Crystals of space group I4_1/amd: calculated band gaps

The table lists the band gaps of 7 crystals of space group I4_1/amd, as calculated at the LDA level with Quantum ESPRESSO. Prior to these calculations, the structures were relaxed with PBEsol. The column for the mean atomic mass is given by the formula and does not depend on the calculations.

| crystal | band gap (eV) | mean atomic mass (u) |
|---|---|---|
| TaNbN2 | 0.000 | 75.5 |
| HfO2 | 4.435 | 70.2 |
| MgHfN2 | 0.730 | 57.7 |
| ZrO2 | 3.861 | 41.1 |
| TiAl2 | 0.000 | 33.9 |
| BaLi4N2 | 0.725 | 27.6 |
| TiO2 | 2.047 | 26.6 |

Descending one group in the series TiO2 2.047 eV, ZrO2 3.861 eV, HfO2 4.435 eV, with all other elements unchanged, leads to a higher band gap at each step. The mean atomic mass and the band gap appear to be unrelated within this set. For the 3 entries that contain oxygen, the band gap averages 3.448 eV. The remaining entries average 0.364 eV.